## Calculated band gap and electron affinity of films that contain germanium

For 7 films that contain germanium, we report the band gap and electron affinity as obtained from calculations with PBEsol+D3(BJ), run in VASP 6.6.1. Structural relaxation was done in a separate, earlier step with PBEsol, and the values here were computed on the resulting structures.

```json
[
  {"crystal": "Si2GeN4(001)", "crystal structure": "P2_1/m", "film": "13.6 Å", "band gap (eV)": 3.1, "electron affinity (eV)": 4.2},
  {"crystal": "GeS2(110)", "crystal structure": "I-42d", "film": "13.8 Å", "band gap (eV)": 2.0, "electron affinity (eV)": 4.6},
  {"crystal": "GeSn(11-20)", "crystal structure": "P3m1", "film": "4.3 Å, H-capped", "band gap (eV)": 1.5, "electron affinity (eV)": 3.4},
  {"crystal": "MgGeN2(100)", "crystal structure": "Pna2_1", "film": "13.7 Å", "band gap (eV)": 1.4, "electron affinity (eV)": 3.4},
  {"crystal": "SiGe3Sn2(010)", "crystal structure": "Cm", "film": "8.4 Å, H-capped", "band gap (eV)": 0.9, "electron affinity (eV)": 3.6},
  {"crystal": "Ge2Sn(10-11)", "crystal structure": "P-3m1", "film": "3.4 Å, H-capped", "band gap (eV)": 0.7, "electron affinity (eV)": 4.1},
  {"crystal": "SiGe2Pb(11-20)", "crystal structure": "R3m", "film": "4.2 Å", "band gap (eV)": 0.3, "electron affinity (eV)": 4.4}
]
```

There is no evident connection between the band gap and the electron affinity of the crystals listed here.